Maximum atomic spin moment, lattice parameter c and volume per atom of crystals of space group I4_1/amd that contain fluorine

The table lists the maximum atomic spin moment, lattice parameter c and volume per atom of 6 crystals of space group I4_1/amd that contain fluorine, calculated with PBE+U in VASP.

```
crystal    max. spin moment of an atom (μB)   c (Å)  volume per atom (Å³)
V2Hg2OF6                               2.30  10.935                 14.80
Zn2Co2OF6                              2.78  10.138                 11.69
Co2Hg2OF6                              2.79  10.536                 13.56
Cd2Co2OF6                              2.79  10.402                 13.05
Cr2Hg2OF6                              3.32  10.607                 14.59
FeAg2F5                                4.31  13.305                 19.04
```

Every crystal holds the same rank in lattice parameter c as in volume per atom. The lattice parameter c ranges from 10.138 Å for Zn2Co2OF6 to 13.305 Å for FeAg2F5.